# Table of effective electron mass, effective hole mass and band gap for crystals of space group Imm2

In the table, 7 crystals of space group Imm2 are listed together with their effective electron mass, effective hole mass and band gap, obtained from TASK calculations performed in VASP. The crystal structures used here had previously been relaxed with r2SCAN. The column of mean atomic mass is given for reference and follows from the formula alone. The calculations do not establish that every crystal listed can be made. Some of them are purely hypothetical.

```
crystal	electron mass (mₑ)	mean atomic mass (u)	hole mass (mₑ)	band gap (eV)
ZnCdHgS3	0.19	79	0.401	1.848
Na2LiLu3Rh3Sb3	0.28	104	0.139	0.636
Al2Se2S	0.38	49	1.333	3.681
ZnCdHgSe3	0.11	103	0.260	1.207
Ga2Se2S	0.26	66	1.183	2.638
NaLi2Lu3Rh3Sb3	0.30	103	0.172	0.810
ZnCdHgTe3	0.09	127	0.193	1.136
```

The effective hole masses range from 0.139 mₑ for Na2LiLu3Rh3Sb3 to 1.333 mₑ for Al2Se2S. No crystal is out of place: the order by effective hole mass and the order by band gap are the same. A steady decrease of the effective hole mass is observed on going down the group in ZnCdHgS3 0.401 mₑ, ZnCdHgSe3 0.260 mₑ, ZnCdHgTe3 0.193 mₑ.